Calculated mean nearest-neighbour distance and surface energy for films that contain carbon

Listed here are 9 films that contain carbon together with their mean nearest-neighbour distance and surface energy. The values come from MACE-MPA-0 calculations run in MACE.

| crystal | crystal structure | film | mean nearest-neighbour distance (Å) | surface energy (J/m²) |
|---|---|---|---|---|
| WMoSi2C4(11-20) | P3m1 | 6.2 Å | 1.8950 | 2.2 |
| Si3GeC2(100) | I-4m2 | 4.9 Å | 1.9521 | 1.5 |
| Ta2VCN2(010) | Amm2 | 13.4 Å | 1.9844 | 2.7 |
| Si2GeSnC2(11-20) | P3m1 | 7.0 Å | 1.9875 | 0.9 |
| TaVC(11-20) | P3m1 | 6.0 Å | 2.0254 | 3.0 |
| Ti2C(11-20) | R-3m | 7.7 Å | 2.0477 | 2.8 |
| HfTi2CN2(010) | Immm | 6.7 Å | 2.1408 | 1.6 |
| TaNbCN(11-20) | P3m1 | 7.4 Å | 2.1432 | 2.4 |
| Nb2CN(100) | Imm2 | 7.5 Å | 2.1446 | 2.1 |

Across these entries, the mean nearest-neighbour distance and the surface energy vary without an evident pattern between them. At 2.1446 Å, the mean nearest-neighbour distance of Nb2CN(100) is the largest in the set. At the other end is WMoSi2C4(11-20), with 1.8950 Å.